## Calculated transverse speed of sound, elastic constant C12, mean nearest-neighbour distance and elastic constant C11 of crystals of space group P-3m1

Here we collect calculated values of the transverse speed of sound, elastic constant C12, mean nearest-neighbour distance and elastic constant C11 for 8 crystals of space group P-3m1. Every value comes from PET-OMAD-S calculations run in UPET 0.3.1.

| crystal | transverse speed of sound (km/s) | C12 (GPa) | mean nearest-neighbour distance (Å) | C11 (GPa) |
|---|---|---|---|---|
| TiMoN2 | 5.033 | 161.3 | 2.1249 | 498.4 |
| Zr2NbC2N | 4.573 | 135.4 | 2.2686 | 430.0 |
| TaMoC2 | 4.198 | 157.7 | 2.2148 | 532.4 |
| Ca2MgS3 | 3.886 | 36.8 | 2.7172 | 114.6 |
| HfMoC2 | 3.751 | 114.9 | 2.2429 | 436.0 |
| Al3Cu | 2.640 | 65.8 | 2.6466 | 127.2 |
| NiCuSb2 | 2.182 | 70.9 | 2.5666 | 146.9 |
| Mg3Bi2 | 1.657 | 33.4 | 2.9578 | 63.5 |

For the mean nearest-neighbour distance, the extremes are Mg3Bi2 (2.9578 Å) and TiMoN2 (2.1249 Å), the former being the largest and the latter the smallest. As a general trend, a crystal with a higher elastic constant C12 tends to have a smaller mean nearest-neighbour distance. One case running against this is Zr2NbC2N, whose elastic constant C12 (135.4 GPa) exceeds that of HfMoC2 (114.9 GPa) while its mean nearest-neighbour distance (2.2686 Å) is larger than that of HfMoC2 (2.2429 Å).